The table below lists the calculated band gap and density of 6 crystals that contain nitrogen. All values were obtained with PBEsol in Quantum ESPRESSO.

```
crystal          band gap (eV)  density (g/cm³)
NaN3 (P4/mmm)             2.63             2.01
Sc3GaN4 (Cmmm)            0.41             5.03
Ti3CN2 (C2/m)             0.00             5.36
Al2InN3 (P-3m1)           2.48             6.02
TaNb3N4 (P-6m2)           0.00            10.06
Ta2WCN2 (P-6m2)           0.00            15.27
```

There is a broad tendency for the density to be lower in crystals whose band gap is larger. The trend does not hold for Al2InN3 and Sc3GaN4. Although the band gap of Al2InN3, 2.48 eV, is larger than that of Sc3GaN4, 0.41 eV, its density is higher, at 6.02 g/cm³ against 5.03 g/cm³.